## Crystals of space group Immm that contain nitrogen: density and lattice parameter b

The density and lattice parameter b in this table came from PET-MAD-S 1.6 calculations run in UPET, one for each of the 11 crystals of space group Immm that contain nitrogen.

```
crystal     density (g/cm³)  b (Å)
Al2BN3                3.997   4.10
YAl4N5                4.582   4.41
Y2Sc3N5               4.992   4.68
Sc2Al2InN5            5.217   4.44
Y2AlN3                5.364   4.81
Sc5In2N7              5.604   4.55
Sc3In2N5              6.116   4.57
Ti3Nb2N5              6.619   4.31
HfTi2V2N5             7.676   4.27
Nb3CN2                7.970   4.42
Hf3CN2               13.345   4.56
```

The lattice parameters b and densities in the table did not line up in any clear way.